Below you will find 10 crystals that contain germanium. Their elastic constant C33 and elastic constant C12 were calculated with PET-OMat-S, and UPET was the program used.

| crystal | structure | C33 (GPa) | C12 (GPa) |
|---|---|---|---|
| DyCo2GeSn | I4mm | 160.3 | 76 |
| CoCuGe2O6 | R3 | 243.1 | 189 |
| TaSiGe2 | P-4m2 | 140.4 | 42 |
| Hf3Ti2Ge3 | P6_3/mcm | 255.4 | 119 |
| Si14GeC | P-4m2 | 154.1 | 31 |
| Si4GeSn5 | R3m | 98.1 | 28 |
| Cu7SiGe | P3m1 | 226.8 | 107 |
| ZrNiGe | P6_3mc | 203.4 | 103 |
| Ru4SiGe3 | R3 | 316.5 | 123 |
| Hf2GeSn | P3m1 | 116.0 | 64 |

One trend stands out: when the elastic constant C12 is higher, the elastic constant C33 is in most cases higher too. Looking closely, Hf2GeSn and Si14GeC do not fit the pattern. The elastic constant C12 is 64 GPa for Hf2GeSn and 31 GPa for Si14GeC, while the elastic constant C33 is 116.0 GPa for Hf2GeSn and 154.1 GPa for Si14GeC, so the elastic constant C33 of Hf2GeSn is lower.